Below you will find 10 crystals of three elements with their minimum optical phonon frequency, maximum zone-centre phonon frequency without LO shift and density, all of them computed with MACE-MPA-0 in MACE 0.3.16.

| crystal | structure | min. optical phonon at Γ (cm⁻¹) | max. phonon at Γ, no LO shift (cm⁻¹) | density (g/cm³) |
|---|---|---|---|---|
| SnCN2 | R-3m | −88 | 1962.0 | 3.9 |
| Ni3Ag2Sn2 | C2/m | 51 | 198.5 | 8.4 |
| Al5NiW2 | P4/mmm | 84 | 345.6 | 8.2 |
| ZrTi3O8 | P2/m | −168 | 767.6 | 4.4 |
| NaScTe2 | I4/mcm | 28 | 268.9 | 4.3 |
| CuPd2Sn | Pmm2 | 70 | 190.4 | 10.3 |
| NiSn8Sb | C222 | 30 | 157.6 | 7.2 |
| Sc7AlN8 | C2/m | 151 | 651.9 | 4.2 |
| TiNbSe4 | Pmn2_1 | 60 | 252.2 | 5.7 |
| Ti2CN4 | P-3m1 | 106 | 2097.8 | 3.6 |

The lowest density belongs to Ti2CN4, at 3.6 g/cm³. The highest belongs to CuPd2Sn, at 10.3 g/cm³. Crystals with a higher density mostly have a lower maximum zone-centre phonon frequency without LO shift. This does not hold for Ni3Ag2Sn2 and NiSn8Sb. Although Ni3Ag2Sn2 has a higher density, 8.4 g/cm³ against 7.2 g/cm³, its maximum zone-centre phonon frequency without LO shift of 198.5 cm⁻¹ is higher than the 157.6 cm⁻¹ of NiSn8Sb. The same happens with Al5NiW2 and TiNbSe4. Although Al5NiW2 has a higher density than TiNbSe4 (8.2 g/cm³ versus 5.7 g/cm³), it has a maximum zone-centre phonon frequency without LO shift of 345.6 cm⁻¹, which is higher than the 252.2 cm⁻¹ found for TiNbSe4. Taking the 3 crystals that contain nitrogen on their own, their density averages 3.9 g/cm³, against 6.9 g/cm³ for the rest. You will see some negative values among the phonon frequencies. These are how imaginary frequencies are written here, and an imaginary frequency tells us the structure is not stable as given.